Electron affinity, ionisation energy and minimum direct gap of films that contain indium

Listed here are 10 films that contain indium together with their electron affinity, ionisation energy and minimum direct gap, each obtained from a PBEsol+D3(BJ) calculation in VASP. All structures used here had first been relaxed with PBEsol.

| crystal | crystal structure | film | electron affinity (eV) | ionisation energy (eV) | minimum direct gap (eV) |
|---|---|---|---|---|---|
| AlGaInP3(11-20) | P3m1 | 7.9 Å | 4.19 | 5.46 | 1.5 |
| InBAsP(11-20) | P3m1 | 7.4 Å | 4.18 | 4.88 | 1.1 |
| AlGa3In2As6(10-10) | P31m | 12.3 Å | 3.99 | 4.98 | 1.0 |
| InCu3O2(0001) | R-3m | 6.5 Å | 3.89 | 4.78 | 0.9 |
| AlGaInAs3(10-10) | – | 7 Å, As at the surface | 4.05 | 4.93 | 0.9 |
| InB2P3(100) | Imm2 | 6.8 Å | 4.68 | 5.32 | 0.7 |
| Al3InSb3As(11-20) | R3m | 8.7 Å | 4.20 | 4.69 | 0.6 |
| In2AsN(11-20) | P3m1 | 7.7 Å | 4.55 | 4.93 | 0.5 |
| GaInBiAs(11-20) | R3m | 11.0 Å | 4.08 | 4.40 | 0.3 |
| Al2Ga2In2Sb3As3(10-10) | – | 7 Å, Sb at the surface | 3.92 | 4.06 | 0.1 |

The ionisation energy ranges from 4.06 eV for Al2Ga2In2Sb3As3(10-10) to 5.46 eV for AlGaInP3(11-20). Where the ionisation energy is higher, the minimum direct gap is mostly larger as well.

Not every pair follows the pattern. For InB2P3(100) and InBAsP(11-20), the ionisation energies are 5.32 eV and 4.88 eV, so InB2P3(100) has the higher ionisation energy, yet the minimum direct gaps are 0.7 eV and 1.1 eV, and the minimum direct gap of InB2P3(100) is the smaller one. The tendency is broken again by In2AsN(11-20) and InCu3O2(0001). With 4.93 eV, the ionisation energy of In2AsN(11-20) is higher than the 4.78 eV of InCu3O2(0001), whereas its minimum direct gap is smaller, at 0.5 eV compared with 0.9 eV. The 3 crystals that contain phosphorus have a mean ionisation energy of 5.22 eV, and the others one of 4.68 eV. With ionisation energies of 4.88 eV and 4.93 eV, InBAsP(11-20) and In2AsN(11-20) are almost alike in this respect, yet their minimum direct gaps of 1.1 eV and 0.5 eV are clearly apart.